This table holds the volume per atom and formation energy that I calculated for 12 crystals that contain aluminium. The calculations were done with SevenNet-l3i5 in SevenNet.

| crystal | structure | volume per atom (Å³) | formation energy (eV/atom) |
|---|---|---|---|
| YTiAl2O6 | R32 | 9.9 | -2.964 |
| TaAlO4 | Cmmm | 10.6 | -2.870 |
| YAlN2 | I4_1/amd | 12.0 | -1.244 |
| Al2SnPbO6 | P-3m1 | 12.5 | -1.936 |
| Al8CoNiRh2Ru4 | Cmmm | 13.3 | -0.805 |
| Hf2AlW2C3 | P-3m1 | 13.5 | -0.318 |
| Al2CoAg | P4/mmm | 14.1 | -0.422 |
| Al2Cu | CdI2 type | 14.6 | -0.083 |
| Al2Tl2CoAu | R-3m | 20.9 | -0.100 |
| Zr10AlCd6Sn | P-31m | 22.0 | -0.143 |
| SrAl2Ga2 | C2/m | 22.1 | -0.346 |
| BaZrAl2Se6 | I-42m | 24.0 | -0.960 |

The largest value of volume per atom in this set, 24.0 Å³, is that of BaZrAl2Se6. The smallest, 9.9 Å³, is that of YTiAl2O6. As a rule, the formation energy is higher where the volume per atom is larger, though not in every case. BaZrAl2Se6 and Hf2AlW2C3 are an exception. BaZrAl2Se6 has the larger volume per atom (24.0 Å³ against 13.5 Å³). Yet its formation energy is lower, at -0.960 eV/atom against -0.318 eV/atom. The mean volume per atom is 11.0 Å³ for the 3 crystals that contain oxygen and 17.4 Å³ for those that do not.